## Results for crystals that contain germanium: mean nearest-neighbour distance and formation energy

The table lists mean nearest-neighbour distance and formation energy for 12 crystals that contain germanium, calculated with SevenNet-0 in SevenNet. Mean atomic mass is given for reference and is fixed by the formula of each crystal.

| crystal | mean atomic mass (u) | mean nearest-neighbour distance (Å) | formation energy (eV/atom) |
|---|---|---|---|
| MnNi2Pd3Ge3 (Amm2) | 79 | 2.49 | -0.3271 |
| BaGe2PbO6 (P4/mmm) | 59 | 2.12 | -1.7292 |
| Si4Ge5Sn (Cm) | 59 | 2.44 | 0.0127 |
| MgZnGe4O10 (Amm2) | 34 | 1.89 | -1.7458 |
| SiGeO4 (Pc) | 27 | 1.67 | -2.2482 |
| LaCuAuGe2 (I-4m2) | 109 | 2.70 | -0.5832 |
| Si3GeSn6 (Cm) | 87 | 2.59 | 0.1140 |
| Sr2Ca4GeSnO2 (Cmmm) | 56 | 2.63 | -1.5774 |
| Si3Ge (Cm) | 39 | 2.38 | -0.0081 |
| WGe2 (I4/mmm) | 110 | 2.69 | -0.0184 |
| Si3GeO8 (P-4m2) | 24 | 1.62 | -2.5063 |
| Zr2HfGeO8 (C222) | 47 | 2.00 | -2.9321 |

Of all entries, Si3GeSn6 shows the highest formation energy (0.1140 eV/atom) and Zr2HfGeO8 the lowest (-2.9321 eV/atom). Where the mean nearest-neighbour distance is larger, the formation energy is usually higher too. LaCuAuGe2 and Si4Ge5Sn do not follow this tendency. LaCuAuGe2 has the larger mean nearest-neighbour distance (2.70 Å against 2.44 Å), but its formation energy is lower (-0.5832 eV/atom against 0.0127 eV/atom). Likewise, Sr2Ca4GeSnO2 has a larger mean nearest-neighbour distance than Si3Ge (2.63 Å against 2.38 Å) and yet a formation energy that is lower (-1.5774 eV/atom against -0.0081 eV/atom). Si3GeSn6 and Sr2Ca4GeSnO2 have nearly the same mean nearest-neighbour distance (2.59 Å and 2.63 Å) but clearly different formation energies (0.1140 eV/atom and -1.5774 eV/atom).